**Calculated density and mean nearest-neighbour distance for crystals that contain gallium**

We calculated the density and mean nearest-neighbour distance of 8 crystals that contain gallium with AM05. The calculations were run in SIESTA, and the results are collected in the table below. The mean atomic mass listed here follows from the formula alone and is not an output of the calculations.

```
crystal    structure  density (g/cm³)  mean nearest-neighbour distance (Å)  mean atomic mass (u)
Ga2S3           Imm2              3.6                               2.2671                  47.1
GaCuS2         I-42d              4.4                               2.2926                  49.3
Ga2SbP          P3m1              4.9                               2.4537                  73.0
Ga3PN2        P6_3mc              5.2                               2.0253                  44.7
Ga2TeS        P4/mmm              5.7                               2.7847                  74.8
GaN      zinc blende              6.0                               1.9574                  41.9
ZnGa4         P4/nbm              6.4                               2.6204                  68.9
GaRh5P        P4/mmm             10.6                               2.4565                  87.9
```

Of the crystals listed, Ga2TeS has the largest mean nearest-neighbour distance, at 2.7847 Å, and GaN has the smallest mean nearest-neighbour distance, at 1.9574 Å. Broadly, the mean nearest-neighbour distance follows the mean atomic mass: a higher mean atomic mass mostly goes with a larger mean nearest-neighbour distance. Ga2SbP and ZnGa4 show an exception. The mean atomic mass is higher for Ga2SbP (73.0 u, against 68.9 u for ZnGa4), yet the mean nearest-neighbour distance of Ga2SbP is smaller: 2.4537 Å against 2.6204 Å.